Computed mean nearest-neighbour distance, electron affinity and ionisation energy of sheets that contain sulfur

Here are the mean nearest-neighbour distance, electron affinity and ionisation energy for 20 sheets that contain sulfur. All values were calculated with PBE+D3(BJ), using Quantum ESPRESSO 7.5.

```
crystal	form	mean nearest-neighbour distance (Å)	electron affinity (eV)	ionisation energy (eV)
Sb2TeSeS	single layer	2.8241	4.44	5.09
In4Se3S	2 layers	2.6134	4.55	5.72
GaInS2	2 layers	2.4418	4.36	5.91
SnSeS	3 layers	2.6440	5.32	6.08
Bi2Te2S	2 layers	3.0068	4.49	5.08
GeSnS4	single layer	2.4609	5.52	6.50
InSb2S4Cl	single layer	2.5662	4.41	6.05
Al2SeS	2 layers	2.3838	4.15	5.81
Bi2Se2S	turned 180°, Se over Bi	2.8734	5.04	5.63
BiSbTe2S	2 layers	2.9630	4.38	4.89
Bi2S3	parallel, S over S	2.7753	5.27	6.27
CaBiS2F	single layer	2.5042	4.16	4.95
LaBiS2O	single layer	2.5127	4.26	5.16
SnS2	4 layers	2.5831	5.22	6.63
In2S3	single layer	2.5827	5.78	6.87
GeS2	2 layers	2.2495	4.37	5.64
In4Te2SeS	2 layers	2.6690	4.37	5.30
InS	4 layers	2.5311	4.81	5.87
GaInSeS	single layer	2.5109	4.50	5.80
BiSbS2I2	2 layers	2.7599	4.57	6.20
```

In2S3 has the highest ionisation energy in the table, 6.87 eV, and BiSbTe2S the lowest, 4.89 eV. As a rule, a higher ionisation energy goes with a larger electron affinity in this table, with some exceptions. This does not hold for Al2SeS and Bi2Te2S. Although Al2SeS has a higher ionisation energy, 5.81 eV against 5.08 eV, its electron affinity of 4.15 eV is smaller than the 4.49 eV of Bi2Te2S.